Crystals of two elements compared by minimum direct gap, effective hole mass and effective electron mass

This table gives the minimum direct gap, effective hole mass and effective electron mass of 6 crystals of two elements. The figures were calculated, using PBEsol within Elk 10.4.9. The crystal structures had been relaxed beforehand with a different method, PBE. The mean atomic mass is simply read off from the formula of each crystal, not obtained from the calculations.

| crystal | mean atomic mass (u) | minimum direct gap (eV) | hole mass (mₑ) | electron mass (mₑ) |
|---|---|---|---|---|
| Cs3Sb (Fm-3m) | 130.1 | 0.90 | 0.740 | 0.138 |
| AlN (wurtzite) | 20.5 | 3.95 | 0.645 | 0.290 |
| CaS (rock salt) | 36.1 | 3.08 | 0.487 | 0.416 |
| CaSe (rock salt) | 59.5 | 2.91 | 0.390 | 0.391 |
| Sn3As4 (P-43m) | 93.7 | 0.45 | 0.389 | 0.083 |
| CaTe (rock salt) | 83.8 | 2.58 | 0.318 | 0.356 |

Of the crystals listed, CaS has the largest effective electron mass (0.416 mₑ) and Sn3As4 the smallest (0.083 mₑ). There is a tendency, rather than a strict rule, for a larger minimum direct gap to accompany a larger effective electron mass. One case running against this is AlN, whose minimum direct gap (3.95 eV) exceeds that of CaSe (2.91 eV) while its effective electron mass (0.290 mₑ) is smaller than that of CaSe (0.391 mₑ). Down the group, the effective electron mass falls steadily: CaS 0.416 mₑ, CaSe 0.391 mₑ, CaTe 0.356 mₑ.